Band gap, electron affinity and ionisation energy of single layers

For 9 single layers, the band gap, electron affinity and ionisation energy given here were computed with PBE, using PySCF.

| crystal | band gap (eV) | electron affinity (eV) | ionisation energy (eV) |
|---|---|---|---|
| GaN | 2.1 | 3.15 | 5.28 |
| Bi2Sb2Te3Se3 | 0.4 | 4.60 | 4.95 |
| ZrSn2S6 | 0.9 | 5.80 | 6.71 |
| BN | 4.7 | 1.18 | 5.83 |
| CdSn2PbCl8 | 2.7 | 4.24 | 6.97 |
| BiSbSe3 | 0.6 | 5.18 | 5.81 |
| Bi2Sb2TeSe5 | 0.6 | 5.20 | 5.81 |
| BiSb3Te6 | 0.7 | 4.47 | 5.17 |
| AlN | 3.0 | 2.33 | 5.33 |

As a rule, though with exceptions, a crystal whose electron affinity is larger has a smaller band gap. Compare ZrSn2S6 with Bi2Sb2Te3Se3. The former has the larger electron affinity, 5.80 eV against 4.60 eV, but its band gap is larger, 0.9 eV against 0.4 eV.

The largest electron affinity in the set belongs to ZrSn2S6 (5.80 eV), and the smallest belongs to BN (1.18 eV). Taking only the 3 crystals that contain nitrogen, the electron affinity averages 2.22 eV, whereas the others average 4.92 eV.